**Crystals of space group P3m1 that contain iodine: lattice parameter a and band gap**

Calculations with LDA in SIESTA supplied the lattice parameter a and band gap shown for the 9 crystals of space group P3m1 that contain iodine in this table.

```
crystal,a (Å),band gap (eV)
NbSbI,3.63,0.000
TaSbI,3.62,0.000
SiSbI,3.98,0.000
TaAsI,3.55,0.000
TaBiI,3.40,0.000
Zn2PI,4.00,0.890
Cu5AuI6,4.20,1.054
Ca2SbI,4.59,1.632
CuI,4.03,1.791
```

- The largest lattice parameter a in the set belongs to Ca2SbI (4.59 Å), and the smallest belongs to TaBiI (3.40 Å).
- On the whole, the lattice parameter a follows the band gap. Where the band gap is larger, the lattice parameter a is usually larger too.
- Compare CuI with Cu5AuI6. The former has the larger band gap, 1.791 eV against 1.054 eV, but its lattice parameter a is smaller, 4.03 Å against 4.20 Å.
- The lattice parameter a follows no steady course down the group in the series TaAsI 3.55 Å, TaSbI 3.62 Å, TaBiI 3.40 Å.